Summary of volume per atom and density for crystals of space group I4mm that contain nitrogen

The following table gives the volume per atom and density of 6 crystals of space group I4mm that contain nitrogen, as calculated in MACE with MACE-MPA-0.

| crystal | volume per atom (Å³) | density (g/cm³) |
|---|---|---|
| YSc3Al3N7 | 10.991 | 4.346 |
| HfTiCrN3 | 10.171 | 8.717 |
| ZrHfCrN3 | 11.115 | 9.056 |
| HfNbCrN3 | 10.736 | 9.420 |
| Hf2TiC2N | 11.544 | 10.618 |
| Zr2Ta3C2N3 | 11.543 | 11.384 |

The highest density in the table belongs to Zr2Ta3C2N3 (11.384 g/cm³), and the lowest belongs to YSc3Al3N7 (4.346 g/cm³). In most cases, a larger volume per atom goes together with a higher density. Compare YSc3Al3N7 and HfTiCrN3: the volume per atom is larger for YSc3Al3N7 (10.991 Å³ as opposed to 10.171 Å³), yet the density of YSc3Al3N7 is lower, at 4.346 g/cm³ against 8.717 g/cm³. Density is the mean atomic mass divided by the volume per atom. With the mass in u and the volume in Å³, multiplying the ratio by 1.6605 gives the density in g/cm³.